Calculations with PBE, run in GPAW 26.7.0, supplied the band gap, density and volume per atom of the 11 crystals of space group I4/mmm that contain sodium collected in the table below. One column stands apart: the mean atomic mass is read off the formula, not obtained from the calculations.

| crystal | band gap (eV) | density (g/cm³) | mean atomic mass (u) | volume per atom (Å³) |
|---|---|---|---|---|
| NaGa4 | 0.0 | 4.79 | 60 | 20.93 |
| Na4AsI | 0.0 | 2.52 | 49 | 32.22 |
| NaAgO | 1.3 | 4.55 | 49 | 17.85 |
| Na4AsBr | 0.0 | 2.34 | 41 | 29.22 |
| Na3BrCl2 | 4.6 | 2.48 | 37 | 24.51 |
| K2NaCl3 | 4.9 | 1.96 | 35 | 29.30 |
| Na4Li2CdCl8 | 4.1 | 2.43 | 33 | 22.85 |
| Na2Li4CdCl8 | 4.2 | 2.47 | 31 | 21.03 |
| K2NaMnF6 | 0.6 | 2.95 | 27 | 15.20 |
| Na | 0.0 | 1.03 | 23 | 37.03 |
| NaLi2Si | 0.0 | 1.55 | 16 | 17.42 |

No consistent relation between the mean atomic mass and the band gap emerges from these values. Taken as a group, the 4 crystals that contain chlorine reach an average band gap of 4.5 eV, whereas the rest average 0.3 eV.